We report the density and volume per atom of 12 crystals of space group Pmm2, calculated at the PBEsol level with Quantum ESPRESSO 7.5. The mean atomic mass is not a calculated result but follows directly from the formula.

```
crystal      density (g/cm³)  volume per atom (Å³)  mean atomic mass (u)
ZrHf2TiO8               8.12                10.629                    52
MnFeNi5Ru               9.50                11.042                    63
Fe2CoCu3Pt2            12.67                12.306                    94
Ni3Pd2PtRu2            12.73                12.819                    98
FeCoAu                 13.19                13.080                   104
Nb3AlPtMo3             10.29                15.912                    99
Zr2HfTiSe8              6.57                21.921                    87
Al4SbAsP2               3.31                22.980                    46
AlGaIn2As4              5.13                25.346                    78
Be2Cd4Te5Se             5.67                28.910                    99
ZnCdHg2Te4              6.88                32.849                   136
KLiAgI3                 4.30                34.449                    89
```

The volume per atom is largest for KLiAgI3 (34.449 Å³) and smallest for ZrHf2TiO8 (10.629 Å³). Crystals with a higher density tend to have a smaller volume per atom.

The trend does not hold for FeCoAu and ZrHf2TiO8. Although FeCoAu has the higher density (13.19 g/cm³ versus 8.12 g/cm³), its volume per atom of 13.080 Å³ is larger than the 10.629 Å³ of ZrHf2TiO8. The higher density of FeCoAu compared with ZrHf2TiO8 follows from its mean atomic mass of 104 u against 52 u, which outweighs its larger volume per atom.

Whether each of these crystals can actually be made is not settled by such calculations, and some are known only on paper.